Listed here are 11 crystals of three elements together with their effective electron mass and density, each obtained from an LDA calculation in VASP 6.6.1.

| crystal | electron mass (mₑ) | density (g/cm³) |
|---|---|---|
| Zn5Cd3S8 (Pm) | 0.2 | 4.6 |
| AlGa2P3 (P3m1) | 0.4 | 3.6 |
| Ga5As3P2 (I-4m2) | 0.1 | 5.0 |
| Li2SiO3 (Cmc2_1) | 0.6 | 2.6 |
| BaHI (P4/nmm) | 0.4 | 5.6 |
| La3YO6 (Cm) | 1.2 | 6.7 |
| LaAlO3 (R-3c) | 0.7 | 6.7 |
| Si4GeC5 (R3m) | 0.3 | 3.9 |
| NaAlO2 (R-3m) | 0.4 | 3.7 |
| CsK2Cl3 (C2/m) | 0.4 | 3.2 |
| CsPbBr3 (cubic perovskite) | 0.2 | 5.0 |

No consistent pattern links the density to the effective electron mass among these crystals.